## Crystals that contain vanadium compared by volumes per atom

We calculated the volumes per atom for 11 crystals that contain vanadium, using PET-OMat-S in UPET 0.3.1, and collected the results in the table that follows. Keep in mind that the mean atomic mass is fixed by the formula and isn't calculated.

```
crystal,structure,mean atomic mass (u),volume per atom (Å³)
TaV3N4,R-3m,49,9.33
V2W3N5,P-6m2,72,9.72
K2NbVO6,P4/mmm,32,12.46
V3Co,Pm-3n,53,12.54
VNiPt,C2/c,102,13.11
TaVO5,Pmn2_1,45,13.38
V3Pt,Pm-3n,87,13.92
HfV2Co2,I4/mmm,80,14.62
VW,P4/nmm,117,14.79
VPt3,I4/mmm,159,14.93
VIr4W3,Imm2,171,15.05
```

- Looking across the table, a larger volume per atom tends to come with a higher mean atomic mass.
- An exception is TaVO5: its volume per atom is larger than that of V2W3N5 (13.38 Å³ against 9.72 Å³), yet its mean atomic mass is lower (45 u against 72 u).
- Likewise, if you compare K2NbVO6 with TaV3N4, you find that the volume per atom of K2NbVO6 is larger, at 12.46 Å³ versus 9.33 Å³, but the mean atomic mass of K2NbVO6 (32 u) is lower than that of TaV3N4 (49 u).
- Of all the crystals here, the volume per atom is largest for VIr4W3 (15.05 Å³) and smallest for TaV3N4 (9.33 Å³).